### Maximum atomic spin moment and maximum gap near the Fermi level for point defects in crystals that contain lithium

For 9 point defects in crystals that contain lithium we calculated the maximum atomic spin moment and maximum gap near the Fermi level with PBE in VASP 6.6.1. The values are set out in the following table. All structures were first relaxed at the PBEsol level.

| crystal | crystal structure | defect | max. spin moment of an atom (μB) | max. gap near the Fermi level (eV) |
|---|---|---|---|---|
| Li2AlGaO4 | C2/m | Cd-doped, cell of 32 atoms | 0.12 | 3.98 |
| Li6MgCl8 | Fm-3m | Cl vacancy (6-fold site), cell of 29 atoms | 0.01 | 3.78 |
| LiI | wurtzite | Se-doped, cell of 36 atoms | 0.44 | 3.81 |
| LiTaO3 | R3c | Ru-doped, cell of 40 atoms | 1.88 | 1.12 |
| Li2TaNbO6 | R3 | Mo-doped, cell of 40 atoms | 0.64 | 2.53 |
| LiCl | rock salt | H interstitial, cell of 33 atoms | 0.31 | 2.73 |
| LiF | rock salt | Li vacancy, cell of 31 atoms | 0.08 | 9.24 |
| NaLiTaNbO6 | R3 | Ta vacancy, cell of 39 atoms | 0.81 | 2.79 |
| LiNbO3 | R-3 | Nb-on-Li antisite, cell of 40 atoms | 0.74 | 2.71 |

The data suggest that the maximum atomic spin moment is generally smaller for crystals with a larger maximum gap near the Fermi level. Cd-doped Li2AlGaO4 and the Cl vacancy in Li6MgCl8 are an exception: the maximum gap near the Fermi level of Cd-doped Li2AlGaO4 is larger (3.98 eV against 3.78 eV), but its maximum atomic spin moment of 0.12 μB is larger than that of the Cl vacancy in Li6MgCl8 (0.01 μB). The 5 crystals that contain oxygen have a mean maximum gap near the Fermi level of 2.63 eV, against 4.89 eV for the remainder. Of the crystals listed, the Li vacancy in LiF has the largest maximum gap near the Fermi level (9.24 eV) and Ru-doped LiTaO3 the smallest (1.12 eV).